The table lists the band gap, electron affinity and ionisation energy of 9 films with (010) faces, calculated with HSE06@PBE in GPAW. The structures had been relaxed beforehand with a different method, PBEsol.

| crystal | crystal structure | film | band gap (eV) | electron affinity (eV) | ionisation energy (eV) |
|---|---|---|---|---|---|
| HfSnO4(010) | P2_1/m | 5.2 Å | 3.519 | 3.76 | 7.28 |
| Zn2CdHgS4(010) | Cm | 3.9 Å | 3.452 | 3.45 | 6.90 |
| AlBN2(010) | Pmc2_1 | 10.0 Å | 3.286 | 2.84 | 6.13 |
| BaSrI2F2(010) | P2_1/m | 9.1 Å | 5.168 | 1.47 | 6.64 |
| MgZnO2(010) | Cm | 4.9 Å | 3.873 | 3.18 | 7.05 |
| Pb3TeSe2(010) | P2_1/m | 4.4 Å | 1.871 | 3.24 | 5.11 |
| Ge5Te4S(010) | Cm | 6.1 Å | 0.814 | 4.09 | 4.91 |
| SnS(010) | Pnma | 8.0 Å | 1.670 | 3.82 | 5.49 |
| Ag2Se(010) | Cmcm | 15.5 Å | 1.618 | 4.20 | 5.82 |

As a tendency, the band gap is smaller where the electron affinity is larger. An exception: HfSnO4(010) has a larger electron affinity than AlBN2(010) (3.76 eV against 2.84 eV), and still its band gap of 3.519 eV is larger than that of AlBN2(010), 3.286 eV. HfSnO4(010) and SnS(010) nearly match in electron affinity (3.76 eV, 3.82 eV). In band gap they clearly do not (3.519 eV, 1.670 eV). At 4.20 eV, the electron affinity of Ag2Se(010) is the largest. At 1.47 eV, that of BaSrI2F2(010) is the smallest.